# Table of calculated distance to the site's neighbours and maximum gap near the Fermi level for gallium-doped crystals

Listed below are 7 gallium-doped crystals together with their distance to the site's neighbours and maximum gap near the Fermi level. Each value is the result of a PBEsol calculation performed in the unnamed plane-wave code.

| crystal | crystal structure | defect | mean distance to neighbours (Å) | max. gap near the Fermi level (eV) |
|---|---|---|---|---|
| Zn3Al2SnO8 | Cm | Ga-doped, cell of 28 atoms | 1.93 | 1.6 |
| Cd2SnO4 | Pbam | Ga-doped, cell of 28 atoms | 2.12 | 0.3 |
| CdSiP2 | I-42d | Ga-doped, cell of 32 atoms | 2.34 | 1.2 |
| Mg3ZnO4 | Pm-3m | Ga-doped, cell of 32 atoms | 2.10 | 1.8 |
| CN | Pnnm | Ga-doped, cell of 64 atoms | 1.78 | 2.8 |
| ZnCd2Te3 | Imm2 | Ga-doped, cell of 30 atoms | 2.77 | 0.6 |
| MgZn5Te3S3 | Pm | Ga-doped, cell of 24 atoms | 2.58 | 0.7 |

Crystals with a larger distance to the site's neighbours tend to have a smaller maximum gap near the Fermi level, although the relation is not strict. The tendency does not hold for Ga-doped MgZn5Te3S3 and Ga-doped Cd2SnO4: with 2.58 Å the distance to the site's neighbours of Ga-doped MgZn5Te3S3 is larger than the 2.12 Å of Ga-doped Cd2SnO4, while the maximum gap near the Fermi level of Ga-doped MgZn5Te3S3, 0.7 eV, is larger than that of Ga-doped Cd2SnO4, 0.3 eV.